The table below lists the band gaps of 6 crystals that contain calcium, as I calculated them with rMGGAC in VASP 6.6.1. I had relaxed the crystal structures with r2SCAN before these calculations. Unlike the other columns, the mean atomic mass comes from the formula, not from the calculations.

```
crystal,mean atomic mass (u),band gap (eV)
CaO2 (I4/mmm),24.03,3.90
CaO (rock salt),28.04,4.49
Ca2Nb2O7 (C2/m),34.36,4.68
Ca4TeSe3 (Pm-3m),65.60,2.73
Ca2AgSb (Heusler),77.45,0.00
SrCaTe2 (R-3m),95.72,2.47
```

The band gap of Ca2Nb2O7, 4.68 eV, is the largest in the table, and that of Ca2AgSb, 0.00 eV, is the smallest. The mean atomic mass and the band gap tend to move in opposite directions, with some exceptions. One deviation concerns Ca2Nb2O7 and CaO2: with 34.36 u against 24.03 u, Ca2Nb2O7 has the higher mean atomic mass, yet its band gap, 4.68 eV, is larger than the 3.90 eV of CaO2. A mean band gap of 4.36 eV is found for the 3 crystals that contain oxygen, against 1.73 eV for the remaining ones.